Worked example: band gaps of crystals that contain gallium

Below you will find 8 crystals that contain gallium, together with their band gaps. These numbers were calculated using GPAW and r2SCAN+D3(BJ). The crystal structures used here had already been relaxed with PBE, which is a different method. Unlike the other columns, the mean atomic mass is simply worked out from the formula of each crystal.

```
crystal	structure	mean atomic mass (u)	band gap (eV)
Al5GaSb3As2P	Pm	63	0.9
AlGaTlP3	Imm2	66	1.1
Ga6BiSbAs4	P-4m2	87	0.0
Al4GaInN6	Cm	31	2.8
GaIn2AsP2	Cm	73	0.6
AlGa2As3	I-4m2	65	1.1
GaP	wurtzite	50	1.7
GaAlP2	P3m1	40	1.9
```

- The band gap ranges from 0.0 eV for Ga6BiSbAs4 up to 2.8 eV for Al4GaInN6.
- Broadly speaking, where the band gap is larger, the mean atomic mass is lower.
- Compare AlGaTlP3 with Al5GaSb3As2P. Although AlGaTlP3 has the larger band gap of the two (1.1 eV and 0.9 eV), its mean atomic mass of 66 u is higher than the 63 u of Al5GaSb3As2P.
- Splitting the table in two is useful here: the 4 crystals that contain arsenic average 0.7 eV in band gap, and the others average 1.9 eV.